Computed density, volume per atom and formation energy for crystals that contain silver

Here are the density, volume per atom and formation energy of 8 crystals that contain silver, as obtained from PET-MAD-S 1.6 calculations with UPET. The mean atomic mass follows from the formula alone and was not computed.

<table>
<tr><th>crystal</th><th>structure</th><th>density (g/cm³)</th><th>volume per atom (Å³)</th><th>mean atomic mass (u)</th><th>formation energy (eV/atom)</th></tr>
<tr><td>InCu3AgBi</td><td>P-6m2</td><td>9.56</td><td>18.02</td><td>103.72</td><td>0.2823</td></tr>
<tr><td>CuAg2Sn</td><td>Pmmn</td><td>9.56</td><td>17.29</td><td>99.50</td><td>0.0848</td></tr>
<tr><td>AlCuAg4</td><td>Pm</td><td>9.06</td><td>15.95</td><td>87.00</td><td>0.0421</td></tr>
<tr><td>LiAg5Ge2</td><td>Pm</td><td>8.51</td><td>16.86</td><td>86.44</td><td>0.0199</td></tr>
<tr><td>Y2Mg3Ag5</td><td>Amm2</td><td>5.94</td><td>22.09</td><td>79.01</td><td>−0.0836</td></tr>
<tr><td>LiIn2Ag</td><td>F-43m</td><td>7.11</td><td>20.12</td><td>86.11</td><td>−0.1601</td></tr>
<tr><td>InAgS2</td><td>I-42d</td><td>4.84</td><td>24.61</td><td>71.70</td><td>−0.5923</td></tr>
<tr><td>Cs2AgSbCl6</td><td>P4/mmm</td><td>3.74</td><td>31.48</td><td>70.81</td><td>−1.4865</td></tr>
</table>

The formation energy ranges from −1.4865 eV/atom for Cs2AgSbCl6 up to 0.2823 eV/atom for InCu3AgBi. There is a tendency for the formation energy to be higher where the mean atomic mass is higher. Compare LiIn2Ag with Y2Mg3Ag5: at 86.11 u against 79.01 u, the mean atomic mass of LiIn2Ag is higher, while its formation energy of −0.1601 eV/atom is lower than the −0.0836 eV/atom of Y2Mg3Ag5.